The 12 crystals of space group P2/m below are listed with their minimum direct gaps, computed by PBE in Quantum ESPRESSO. Before the calculations reported here, each structure was relaxed using PBEsol. Mean atomic masses are derived from the formulas, not from the calculations.

| crystal | minimum direct gap (eV) | mean atomic mass (u) |
|---|---|---|
| Ti3SiO8 | 1.546 | 25.0 |
| Al5InN6 | 3.634 | 27.8 |
| Sc5InN6 | 0.538 | 35.3 |
| ScGaInBN4 | 1.713 | 37.0 |
| Nb2O5 | 2.542 | 38.0 |
| SiGeSn2O8 | 1.527 | 38.8 |
| ScAlGaInN4 | 1.152 | 39.1 |
| Y3Sc2InN6 | 0.573 | 46.3 |
| YScGaInN4 | 0.325 | 46.8 |
| RbMg4ScAs4 | 0.563 | 52.7 |
| RbLaMg4As4 | 0.983 | 62.1 |
| Pb4Te2SeS | 0.474 | 149.4 |

The table shows a broad inverse relation between mean atomic mass and minimum direct gap: a higher mean atomic mass usually accompanies a smaller minimum direct gap. The trend does not hold for ScAlGaInN4 relative to Sc5InN6: mean atomic mass 39.1 u against 35.3 u, minimum direct gap 1.152 eV against 0.538 eV. The crystal with the higher mean atomic mass thus has the larger minimum direct gap. Extremes of minimum direct gap: maximum 3.634 eV (Al5InN6), minimum 0.325 eV (YScGaInN4). Within the table, the 6 crystals that contain scandium show a mean minimum direct gap of 0.811 eV, compared with 1.784 eV for those that do not.